# Films that contain cobalt: density of states near the Fermi level and work function

Below are 7 films that contain cobalt with their density of states near the Fermi level and work function, each calculated with MS2 using GPAW. Before these calculations, each structure was relaxed with PBEsol.

| crystal | crystal structure | film | DOS within 0.2 eV of the Fermi level (states/eV per atom) | work function (eV) |
|---|---|---|---|---|
| TaCo3(111) | Cu3Au type | 4.1 Å | 1.382 | 4.936 |
| Co2PtRuSi4(001) | – | 9 Å, Pt at the surface | 0.611 | 4.818 |
| Al4CoRu(11-20) | R-3m | 8.1 Å | 0.603 | 4.488 |
| VCoSi(100) | Pnma | 11.8 Å | 0.578 | 4.801 |
| CoGe(100) | C2/m | 17.1 Å | 0.543 | 4.574 |
| Ga3Co(100) | P4_2/mnm | 12.4 Å | 0.509 | 4.553 |
| CoRuSi2(001) | – | 9 Å, Ru at the surface | 0.409 | 4.411 |

TaCo3(111) has the highest density of states near the Fermi level in the table (1.382 states/eV per atom), and CoRuSi2(001) has the lowest (0.409 states/eV per atom). Crystals with a larger work function mostly have a higher density of states near the Fermi level. One exception: CoGe(100) has a larger work function than Al4CoRu(11-20) (4.574 eV against 4.488 eV), while its density of states near the Fermi level is lower (0.543 states/eV per atom against 0.603 states/eV per atom).